# The ionisation energy, electron affinity and band gap of films with (001) faces from calculation

The ionisation energy, electron affinity and band gap reported here for 9 films with (001) faces are calculated values. I obtained them with PBE, as implemented in VASP 6.6.1, and list them in the table.

\begin{tabular}{lrrrrr}
\hline
crystal & crystal structure & film & ionisation energy (eV) & electron affinity (eV) & band gap (eV) \\
\hline
ZrTiO4(001) & P2\_1 & 10.3 Å & 4.294 & 1.650 & 2.64 \\
BaS(001) & rock salt & 19.3 Å & 4.239 & 2.127 & 2.11 \\
YTaO4(001) & P2\_1/c & 7.5 Å & 6.093 & 2.130 & 3.96 \\
LaInO3(001) & Pnma & 11.5 Å & 5.477 & 3.420 & 2.06 \\
CdSb(001) & Pbca & 4.4 Å & 4.467 & 3.435 & 1.03 \\
Zr3HfO8(001) & Immm & 6.9 Å & 7.364 & 3.631 & 3.73 \\
Si(001) & C2/m & 11.1 Å, H-capped & 4.995 & 3.910 & 1.08 \\
TiO2(001) & – & 9 Å, O at the surface & 6.399 & 3.916 & 2.48 \\
SiGeO4(001) & P2/c & 4.7 Å & 7.803 & 4.089 & 3.71 \\
\hline
\end{tabular}

Crystals with a higher ionisation energy tend to have a larger electron affinity as well, although the trend is not strict. This does not hold for YTaO4(001) and CdSb(001). Although YTaO4(001) has the higher ionisation energy (6.093 eV against 4.467 eV), its electron affinity (2.130 eV) is smaller than that of CdSb(001) (3.435 eV).